Calculations with r2SCAN, performed in VASP, provide the density and volume per atom of the 14 crystals of two elements tabulated below. Unlike the other columns, the mean atomic mass is derived from the formula alone and not from the calculations.

```
crystal  structure  density (g/cm³)  volume per atom (Å³)  mean atomic mass (u)
CaY      CsCl type              3.0                36.302                    64
BaCl2     fluorite              3.5                33.407                    69
BaO       P4_2/mnm              4.7                26.969                    77
HgAs2       I4_122              7.4                26.119                   117
Ge3P4       P6_3/m              3.4                23.564                    49
Si9Pb          I-4              3.5                21.582                    46
CdAg       WC type              9.7                18.937                   110
Ge5C         I-4m2              5.5                18.881                    63
Si11C           Cm              2.4                18.240                    27
AlAg3        Fm-3m              8.7                16.694                    88
Ti4W5        P-3m1             12.8                16.067                   123
Ti2V          Cmcm              5.1                15.883                    49
RhGe         P2_13              9.9                14.775                    88
CuPd     CsCl type             10.6                13.281                    85
```

As a rule, though not without exceptions, a higher mean atomic mass is accompanied by a higher density. Against this tendency, HgAs2 has a higher mean atomic mass than CuPd (117 u and 85 u) but a lower density (7.4 g/cm³ and 10.6 g/cm³).

The comparison between HgAs2 and CuPd shows that atomic mass alone does not determine density. The atoms of HgAs2 occupy more volume, at 26.119 Å³ per atom as opposed to 13.281 Å³, and this is why HgAs2 is the less dense crystal despite its heavier atoms. Of all crystals listed, Ti4W5 shows the highest density (12.8 g/cm³). At the other end of the range stands Si11C, with 2.4 g/cm³.